The table lists density, minimum direct gap and volume per atom for 20 crystals that contain cadmium, calculated at the PBE level with VASP.

```
crystal,structure,density (g/cm³),minimum direct gap (eV),volume per atom (Å³)
Cs6ZnCdBr10,I-42m,3.82,3.27,42.899
CdHClO,P6_3mc,4.25,2.47,16.102
Be4CdTe4S,Imm2,4.95,2.31,23.189
Mg3CdSe2S2,P3m1,3.29,2.05,25.695
Be3CdS4,P3m1,3.27,1.94,16.989
MgCd2S3,I-4m2,3.82,1.66,25.026
Cs2CdFeGe6N6,Fm-3m,3.21,1.61,30.889
Mg2CdO3,I-4m2,4.23,1.50,13.666
Mg3Zn2CdO6,Cm,4.39,1.37,12.990
Cd3PbTe2Se2,Pm,5.63,1.01,35.280
Cd3SnSe2S2,P3m1,4.73,0.87,29.755
ZnCd2Se2S,I-4m2,5.03,0.76,26.417
CdSiCS,P3m1,4.80,0.66,15.955
Cd4Se3S,Cm,5.17,0.61,28.871
CdPb3Se4,R-3m,7.69,0.52,28.326
Cd5PbTe5Se,P3m1,5.57,0.50,36.905
Cd3Te2S,I-4m2,5.30,0.48,32.591
BeCdHgTe3,P3m1,6.14,0.37,31.775
Zn2Cd3HgTe6,P3m1,5.82,0.24,34.084
CdHgS2,Pmn2_1,5.89,0.23,26.567
```

Crystals with a larger minimum direct gap mostly have a lower density. CdHClO and Cs2CdFeGe6N6 run against this trend. The minimum direct gap of CdHClO is larger (2.47 eV against 1.61 eV), but its density is higher (4.25 g/cm³ against 3.21 g/cm³). Averaged over the 3 crystals that contain lead, the density is 6.30 g/cm³. The remaining crystals average 4.59 g/cm³.